For 9 crystals of space group Cmmm that contain tungsten, the table gives the density and lattice parameter b as calculated with revPBE in SIESTA.

<table>
<tr><th>crystal</th><th>density (g/cm³)</th><th>b (Å)</th></tr>
<tr><td>WMo</td><td>14.38</td><td>4.5030</td></tr>
<tr><td>NbW</td><td>13.37</td><td>4.5870</td></tr>
<tr><td>Ru3WO8</td><td>7.66</td><td>6.7542</td></tr>
<tr><td>Ti3WO8</td><td>5.67</td><td>6.7607</td></tr>
<tr><td>VWO4</td><td>7.51</td><td>6.8687</td></tr>
<tr><td>HfWO4</td><td>9.53</td><td>7.0044</td></tr>
<tr><td>Ta3WO8</td><td>9.91</td><td>7.0973</td></tr>
<tr><td>TaWO4</td><td>10.10</td><td>7.1166</td></tr>
<tr><td>NbWO4</td><td>8.01</td><td>7.1230</td></tr>
</table>

The highest density belongs to WMo, with 14.38 g/cm³. At the other end, the density of Ti3WO8 is lowest, with 5.67 g/cm³. Across the table, the lattice parameter b does not follow the density in any clear way.